## Calculated Debye temperature, shear modulus and Poisson's ratio for crystals of space group P3m1

This table holds the calculated Debye temperature, shear modulus and Poisson's ratio of 15 crystals of space group P3m1. The calculations were done in UPET at the PET-MAD-S 1.6 level. The column with the mean atomic mass needs no calculation, since the formula alone determines it.

| crystal | mean atomic mass (u) | elastic Debye temperature (K) | shear modulus (GPa) | Poisson's ratio |
|---|---|---|---|---|
| Cd8Te4SeS3 | 99 | 163 | 12 | 0.3741 |
| Cd4TeSe2S | 96 | 183 | 15 | 0.3521 |
| HfMoC | 95 | 344 | 70 | 0.3509 |
| InCuSe2 | 84 | 207 | 18 | 0.3495 |
| ScAlIn2N4 | 45 | 467 | 60 | 0.3240 |
| KTiTlF6 | 45 | 234 | 15 | 0.3162 |
| Zn4TeSeS2 | 67 | 290 | 30 | 0.2947 |
| Ga3AsPN | 55 | 394 | 49 | 0.2738 |
| AlWN2 | 60 | 575 | 133 | 0.2680 |
| Ga5In3Sb8 | 104 | 227 | 26 | 0.2608 |
| Al2AsP | 40 | 450 | 44 | 0.2533 |
| Si4GeC | 33 | 567 | 62 | 0.2515 |
| Ga5InP6 | 54 | 390 | 45 | 0.2495 |
| HfNbCN | 74 | 581 | 170 | 0.2420 |
| AlB5As2P4 | 30 | 735 | 103 | 0.1847 |

In most cases, the crystal with the higher Poisson's ratio has the lower Debye temperature. This does not hold for ScAlIn2N4 and Ga5In3Sb8. The Poisson's ratio of ScAlIn2N4 is higher (0.3240 against 0.2608), but its Debye temperature of 467 K is higher than the 227 K of Ga5In3Sb8. Looking at the Poisson's ratio column, the values range from 0.1847 for AlB5As2P4 up to 0.3741 for Cd8Te4SeS3. The mean Poisson's ratio is 0.3426 for the 4 crystals that contain selenium and 0.2704 for all others.